### Exercise: maximum zone-centre phonon frequency without LO shift, minimum optical phonon frequency and band gap for a set of crystals of three elements

For this exercise, the maximum zone-centre phonon frequency without LO shift, minimum optical phonon frequency and band gap of 8 crystals of three elements were calculated with PW91, using GPAW, and collected in the table below. Only the mean atomic mass was independent of the calculations, being fixed by the formula of each crystal.

```
crystal                max. phonon at Γ, no LO shift (cm⁻¹)  mean atomic mass (u)  min. optical phonon at Γ (cm⁻¹)  band gap (eV)
GaInP2 (P-4m2)                                       329.86                    62                             80.6          0.723
ScAlN2 (P4/mmm)                                      621.42                    25                            161.9          0.755
ZrNiSn (half-Heusler)                                220.21                    90                            189.5          0.497
GaAlN2 (R3m)                                         707.88                    31                            176.8          2.474
HgCdTe2 (P-4m2)                                      134.95                   142                             19.8          0.000
BaMgS2 (R-3m)                                        257.36                    56                            102.8          1.989
LaH2F (P6/mmm)                                      1108.16                    40                             74.7          2.479
Ga3As2P (Imm2)                                       347.06                    65                             75.7          0.508
```

At one end of the range stood LaH2F, with a band gap of 2.479 eV, the largest band gap in the table. At the other end stood HgCdTe2, with 0.000 eV. Crystals with a higher mean atomic mass mostly had a smaller band gap, though the tendency was not strict. Comparing LaH2F with ScAlN2 gave a counterexample. The mean atomic mass of LaH2F, 40 u, was higher than that of ScAlN2, 25 u, whereas its band gap, 2.479 eV, was larger than the 0.755 eV found for ScAlN2.